Surface energy and mean nearest-neighbour distance of films that contain tungsten: calculated values

We calculated the surface energy and mean nearest-neighbour distance of 16 films that contain tungsten with PET-MAD-S 1.6, running UPET 0.3.1, and the values are set out in the table below.

```
crystal         crystal structure    film  surface energy (J/m²)  mean nearest-neighbour distance (Å)
ReW2(001)                    Fmmm  13.3 Å                  3.626                                2.660
W2B(101)                   I4/mcm   5.4 Å                  3.553                                2.303
VW3(010)                     Cmmm  11.1 Å                  3.422                                2.642
NbW(100)                     Cmmm   6.4 Å                  3.367                                2.658
WMo4(110)                    I4/m   4.9 Å                  3.298                                2.571
Ta2W2Mo(110)                 I4mm   6.8 Å                  3.074                                2.694
Ta2VW3(010)                  Cmmm   6.8 Å                  3.070                                2.699
Ta3WMo2(110)               P4/mmm   4.5 Å                  2.939                                2.635
WSiGe(100)                   I4mm   4.9 Å                  2.243                                2.518
W2MoN3(10-10)               P-62m  17.2 Å                  2.188                                2.144
WN(11-20)                 WC type   7.1 Å                  1.965                                2.124
TaWSi2Ge2(010)               Amm2   4.6 Å                  1.820                                2.583
NbWSi2Ge2(100)               C2/m  16.3 Å                  1.584                                2.601
TiWO4(001)                 P2_1/c   5.0 Å                  1.229                                1.865
HfTiW2O8(010)                Cmmm   6.9 Å                  1.081                                1.943
ZnWO4(001)                   P2/c   9.9 Å                  1.027                                1.824
```

Where the mean nearest-neighbour distance was larger, the surface energy was mostly higher too. An exception was found in Ta2VW3(010) and W2B(101). Although the mean nearest-neighbour distance was larger for Ta2VW3(010) (2.699 Å) than for W2B(101) (2.303 Å), the surface energy of Ta2VW3(010) was lower: 3.070 J/m² against 3.553 J/m². Ta2W2Mo(110) and VW3(010) also ran against the tendency. Ta2W2Mo(110) had the larger mean nearest-neighbour distance, 2.694 Å against 2.642 Å, but its surface energy was lower, 3.074 J/m² compared with 3.422 J/m². The crystals WMo4(110) and TaWSi2Ge2(010) had nearly the same mean nearest-neighbour distance, 2.571 Å and 2.583 Å, but clearly different values of the surface energy: 3.298 J/m² and 1.820 J/m².